**Table of effective electron masses: crystals of space group P-3m1**

The following table gives effective electron masses for 14 crystals of space group P-3m1. These are calculated values, obtained with GPAW at the PBE level. Before these calculations, all structures had been relaxed using PBEsol. The mean atomic mass is not a calculated result: it follows directly from the chemical formula.

```
crystal,mean atomic mass (u),electron mass (mₑ)
LaLuO3,72,1.55
LaYO3,55,1.09
LuYO3,62,0.84
Li5AgCl6,30,0.73
CsRbSnF6,50,0.67
AlInCu2O4,42,0.54
K3NaS2O8,24,0.52
Li2AuCl3,53,0.48
YIn2BiO6,62,0.47
CaBe2P2,24,0.41
LuAlO3,50,0.37
LuScGa2O6,46,0.35
CaZn2P2,47,0.33
CaCd2P2,65,0.12
```

In this table there is no clear relationship between mean atomic mass and effective electron mass. LaLuO3 shows the largest effective electron mass in the table, at 1.55 mₑ, whilst CaCd2P2 shows the smallest, at 0.12 mₑ. The 3 crystals that contain calcium have a mean effective electron mass of 0.29 mₑ, against 0.69 mₑ for the remainder.